Maximum shift of a host atom and density of states near the Fermi level for a set of point defects in crystals that contain nitrogen

This section reports the maximum shift of a host atom and density of states near the Fermi level of 10 point defects in crystals that contain nitrogen. The values were computed at the PBEsol level using VASP 6.6.1.

| crystal | crystal structure | defect | max. shift of a host atom (Å) | DOS within 0.4 eV of the Fermi level (states/eV per atom) |
|---|---|---|---|---|
| Zr3Hf2MoN6 | Amm2 | Hf-on-Zr antisite (site 3 of 3), cell of 24 atoms | 0.022 | 0.37 |
| ZrNbN2 | Pmma | N vacancy (next to 2 Nb and 4 Zr), cell of 31 atoms | 0.065 | 0.41 |
| Zr3HfCN3 | R3m | C interstitial, cell of 33 atoms | 0.349 | 0.29 |
| WMoN2 | P3m1 | Mo vacancy (site 1 of 2), cell of 31 atoms | 0.173 | 0.37 |
| Zr2Hf2TiN5 | C2/m | N vacancy (next to 2 Hf, 1 Ti and 3 Zr), cell of 29 atoms | 0.101 | 0.37 |
| Hf2Ti2C3N | R-3m | C interstitial, cell of 33 atoms | 0.390 | 0.22 |
| Hf2TiC2N | I4mm | C vacancy (next to 5 Hf and 1 Ti), cell of 29 atoms | 0.151 | 0.25 |
| ZrMoN2 | P-6m2 | Mo-on-Zr antisite, cell of 36 atoms | 0.052 | 0.34 |
| Ti4In2CN | P-3m1 | In vacancy, cell of 31 atoms | 0.039 | 0.53 |
| Hf2Ti2CN3 | P4/mmm | N vacancy (next to 4 Hf and 2 Ti), cell of 31 atoms | 0.101 | 0.36 |

The maximum shift of a host atom ranges from 0.022 Å for the Hf-on-Zr antisite in Zr3Hf2MoN6 to 0.390 Å for the C interstitial in Hf2Ti2C3N. In general, the maximum shift of a host atom falls as the density of states near the Fermi level rises, though not in every case. The tendency does not hold for the Mo vacancy in WMoN2 and the Mo-on-Zr antisite in ZrMoN2: the Mo vacancy in WMoN2 has the higher density of states near the Fermi level, 0.37 states/eV per atom against 0.34 states/eV per atom, but a larger maximum shift of a host atom, 0.173 Å against 0.052 Å. The tendency is broken once more by the N vacancy in ZrNbN2 in comparison with the Hf-on-Zr antisite in Zr3Hf2MoN6. Of the two, the N vacancy in ZrNbN2 shows the higher density of states near the Fermi level, 0.41 states/eV per atom as opposed to 0.37 states/eV per atom. Its maximum shift of a host atom of 0.065 Å is larger than that of the Hf-on-Zr antisite in Zr3Hf2MoN6, which is 0.022 Å. The mean maximum shift of a host atom is 0.206 Å for the 5 crystals that contain carbon. It is 0.083 Å for all other crystals in the table.